## Table of outward shift of the neighbours and maximum shift of a host atom for point defects in crystals that contain aluminium

Listed below are 19 point defects in crystals that contain aluminium together with their outward shift of the neighbours and maximum shift of a host atom, as obtained from calculations with PET-OMat-S in UPET 0.3.1.

\begin{tabular}{lrrrr}
\hline
crystal & crystal structure & defect & mean outward shift of neighbours (Å) & max. shift of a host atom (Å) \\
\hline
AlTlSeS & R3m & S vacancy, cell of 27 atoms & 0.36 & 0.36 \\
AlB4P5 & Cm & P vacancy (site 4 of 5), cell of 29 atoms & 0.31 & 0.41 \\
ZnAlInO4 & R3m & Al vacancy, cell of 48 atoms & 0.31 & 0.38 \\
Al5AgS8 & F-43m & Ag-on-S antisite (next to 1 Ag and 3 Al), cell of 28 atoms & 0.21 & 0.71 \\
Sc4AlN5 & R-3m & Sc vacancy (site 2 of 2), cell of 39 atoms & 0.11 & 0.12 \\
Al2CoO4 & spinel & Co vacancy, cell of 55 atoms & 0.09 & 0.09 \\
Sc3AlN4 & R-3m & N vacancy (next to 3 Al and 3 Sc), cell of 31 atoms & 0.08 & 0.10 \\
AlRh & CsCl type & Al-on-Rh antisite, cell of 32 atoms & 0.06 & 0.06 \\
ScAlN2 & Cmmm & N vacancy (next to 2 Al and 4 Sc), +1.6\% biaxial strain in the (110) plane, cell of 31 atoms & 0.04 & 0.08 \\
Al5GaAs6 & C2/m & Ga-on-Al antisite (site 3 of 3), cell of 36 atoms & 0.04 & 0.06 \\
Nb3Al & Pm-3n & Al vacancy, cell of 31 atoms & 0.00 & 0.03 \\
Al2CoRh & P4/mmm & Co vacancy, cell of 31 atoms & -0.05 & 0.05 \\
Al3GaO6 & R3 & O vacancy (site 1 of 2), cell of 39 atoms & -0.07 & 0.55 \\
AlAs & zinc blende & As vacancy, cell of 53 atoms & -0.12 & 0.12 \\
AlGaIn2Sb4 & P-4m2 & Ga-on-Sb antisite (next to 2 Ga and 2 In), cell of 32 atoms & -0.17 & 0.19 \\
Al2GaIn2P5 & R3m & P vacancy (site 1 of 5), cell of 29 atoms & -0.19 & 0.32 \\
Al4InSb5 & R3m & Al vacancy (site 1 of 4), cell of 29 atoms & -0.21 & 0.32 \\
AlGa3In2Sb6 & P3m1 & Ga vacancy (site 2 of 3), cell of 35 atoms & -0.28 & 0.63 \\
Al5In3Sb8 & Pm & In vacancy (site 3 of 3), cell of 31 atoms & -0.37 & 0.47 \\
\hline
\end{tabular}

Comparing the columns for maximum shift of a host atom and outward shift of the neighbours reveals no consistent trend.